A comparison of electronic permittivity and minimum direct gap in crystals of two elements

For this report, 8 crystals of two elements were studied. Their electronic permittivity and minimum direct gap, as calculated with PBEsol in Quantum ESPRESSO, are shown in the table. Before these calculations, the crystal structures were relaxed with PBE, which is another method. The mean atomic mass does not come from the calculations, since it is fixed by the chemical formula.

| crystal | structure | electronic relative permittivity | minimum direct gap (eV) | mean atomic mass (u) |
|---|---|---|---|---|
| ZrO2 | I4_1/amd | 4.485 | 4.1 | 41.1 |
| Si3N4 | P6_3/m | 4.329 | 4.3 | 20.0 |
| SrC2 | I4/mmm | 3.602 | 2.4 | 37.2 |
| BaC2 | I4/mmm | 3.510 | 2.2 | 53.8 |
| Al2O3 | R-3c | 3.315 | 5.8 | 20.4 |
| LiI | wurtzite | 3.194 | 4.2 | 66.9 |
| CaCl2 | Pnnm | 2.784 | 5.2 | 37.0 |
| MgF2 | rutile | 2.031 | 6.7 | 20.8 |

The minimum direct gap ranges from 2.2 eV for BaC2 up to 6.7 eV for MgF2. In most cases, a crystal with a larger minimum direct gap has a lower mean atomic mass. LiI departs from this tendency: its minimum direct gap is larger than that of SrC2 (4.2 eV against 2.4 eV), yet its mean atomic mass is higher (66.9 u against 37.2 u).